This table holds the ionisation energy, band gap and electron affinity for 11 films with (11-20) faces. None of it is measured: the numbers were computed with PW91, using GPAW. We did not relax the structures again here. They come from an earlier relaxation with PBEsol.

```
crystal,crystal structure,film,ionisation energy (eV),band gap (eV),electron affinity (eV)
Ga2AsP(11-20),R3m,5.9 Å,5.152,0.31,4.8
BeO(11-20),wurtzite,8.1 Å,7.378,5.97,1.4
BaCaF4(11-20),R-3m,6.2 Å,6.300,5.24,1.1
AlBN2(11-20),P3m1,8.6 Å,5.165,2.75,2.4
GaInSb2(11-20),R3m,8.9 Å,4.612,0.66,4.0
Si2GeC(11-20),R3m,3.5 Å,4.919,0.85,4.1
AlGaO3(11-20),R-3,9.8 Å,7.165,2.27,4.9
TiSiC2(11-20),P3m1,9.7 Å,4.285,0.96,3.3
Zn2SeS(11-20),R3m,5.8 Å,5.850,2.20,3.7
Al2SbP(11-20),R3m,4.1 Å,5.397,1.88,3.5
Ga2PN(11-20),P3m1,3.5 Å,5.513,2.32,3.2
```

No crystal in the table has an electron affinity above that of AlGaO3(11-20) (4.9 eV) or below that of BaCaF4(11-20) (1.1 eV). The band gap and the electron affinity mostly move in opposite directions here, with a few crystals out of step. Take AlGaO3(11-20) (band gap 2.27 eV, electron affinity 4.9 eV) and GaInSb2(11-20) (band gap 0.66 eV, electron affinity 4.0 eV). The first has the larger band gap, but its electron affinity is larger, which goes against the trend. If we take only the 4 crystals that contain gallium, the electron affinity averages 4.2 eV. Over the remaining crystals it averages 2.8 eV.